# Table of minimum direct gap, ionisation energy and electron affinity for films with (100) faces

This table collects calculated minimum direct gap, ionisation energy and electron affinity for 8 films with (100) faces, obtained with PW91 in GPAW 26.7.0. The crystal structures were relaxed beforehand with a different method, PBEsol.

```
crystal         crystal structure                     film  minimum direct gap (eV)  ionisation energy (eV)  electron affinity (eV)
GaPO4(100)                    I-4                    4.9 Å                    3.094                    8.27                   5.201
Li3PS4(100)                 I-42m                    5.5 Å                    2.736                    5.73                   2.998
Ga2O3(100)                   C2/m                    6.0 Å                    2.297                    7.12                   4.842
Ga2PN(100)                 Pmn2_1                    7.0 Å                    1.978                    5.61                   3.646
Zn6Te5Se(100)                  C2                    6.4 Å                    1.707                    5.32                   3.615
AlGa2As2P(100)              I-4m2                    7.9 Å                    1.543                    5.24                   4.153
SnO2(100)                P4_2/mnm                   11.9 Å                    1.523                    8.12                   6.597
Ti4SeO7(100)                    –  12 Å, Se at the surface                    1.349                    6.46                   5.410
```

The ionisation energy ranges from 5.24 eV for AlGa2As2P(100) to 8.27 eV for GaPO4(100). In this table, electron affinity and ionisation energy tend to rise together.

Compare AlGa2As2P(100) and Li3PS4(100): the electron affinity is 4.153 eV for AlGa2As2P(100) and 2.998 eV for Li3PS4(100), yet the ionisation energy of AlGa2As2P(100), 5.24 eV, is lower than that of Li3PS4(100), 5.73 eV. For the 4 crystals that contain oxygen, the mean ionisation energy comes to 7.49 eV. The remaining crystals average 5.48 eV.